**Calculated formation energy and volume per atom of crystals of four elements**

For 11 crystals of four elements, the formation energy and volume per atom were computed at the PBEsol level with VASP. The results are collected in the table. Whether each of these crystals can actually be made is not shown by such calculations, and some are known only on paper.

```
crystal	structure	formation energy (eV/atom)	volume per atom (Å³)
Sn4TeSeS2	P2/c	-0.398	26.0
AlInSn4P2	P-6m2	0.038	23.4
Ga4InAsP4	R3m	-0.324	21.6
La2Al6AgAu	P4mm	-0.561	20.5
ZrTi3S6O2	Amm2	-1.681	17.2
ZrIr3Si3Ge	Pm	-0.617	15.5
Ba3TaRhO7	I4mm	-2.528	14.7
Zr2GaTlO6	Amm2	-2.415	14.3
Co2PdRuSi8	P2/m	-0.454	13.8
Si5GePbC5	Cm	0.377	12.9
CoNi2Cu2Rh	Pmm2	0.098	11.3
```

Of all entries, the formation energy is highest for Si5GePbC5 (0.377 eV/atom) and lowest for Ba3TaRhO7 (-2.528 eV/atom). The formation energy and the volume per atom do not appear to be related in any clear way here. Averaged over the 3 crystals that contain oxygen, the formation energy is -2.208 eV/atom. For the other crystals the average is -0.230 eV/atom.